### Surface energy, maximum atomic spin moment and density of states near the Fermi level across films that contain tantalum

Using GPAW 26.7.0 with PBEsol, we calculated the surface energy, maximum atomic spin moment and density of states near the Fermi level of 8 films that contain tantalum. The table summarises these values.

| crystal | crystal structure | film | surface energy (J/m²) | max. spin moment of an atom (μB) | DOS within 0.2 eV of the Fermi level (states/eV per atom) |
|---|---|---|---|---|---|
| TaFeO4(001) | P2_1/c | 10.2 Å | 1.18 | 3.9 | 0.388 |
| TiTaAl3Co(010) | Amm2 | 3.8 Å | 1.85 | 0.0 | 0.788 |
| TiTaCoRu(110) | P4mm | 4.3 Å | 2.26 | 0.0 | 0.683 |
| TaMn2Al(110) | Heusler | 4.2 Å | 2.62 | 1.9 | 0.827 |
| HfTaCrN3(010) | Imm2 | 4.4 Å | 1.21 | 2.3 | 0.326 |
| TaCrO4(010) | Cmmm | 9.8 Å | 0.70 | 2.7 | 0.173 |
| TaVO4(100) | I-4m2 | 5.8 Å | 1.06 | 1.5 | 0.458 |
| TaMnGe4(100) | C2/m | 8.2 Å | 1.22 | 1.7 | 0.672 |

Although TiTaCoRu(110) and TaMnGe4(100) share nearly the same density of states near the Fermi level, 0.683 states/eV per atom and 0.672 states/eV per atom, they differ clearly in maximum atomic spin moment, which is 0.0 μB for TiTaCoRu(110) and 1.7 μB for TaMnGe4(100). Crystals with a higher density of states near the Fermi level mostly have a smaller maximum atomic spin moment, although this is a tendency rather than a strict rule.

Compare TaMn2Al(110) with TiTaCoRu(110). Although the density of states near the Fermi level of TaMn2Al(110) (0.827 states/eV per atom) is higher than that of TiTaCoRu(110) (0.683 states/eV per atom), the maximum atomic spin moment of TaMn2Al(110) (1.9 μB) is larger than that of TiTaCoRu(110) (0.0 μB). The mean maximum atomic spin moment is 2.7 μB among the 3 crystals that contain oxygen and 1.2 μB among the rest.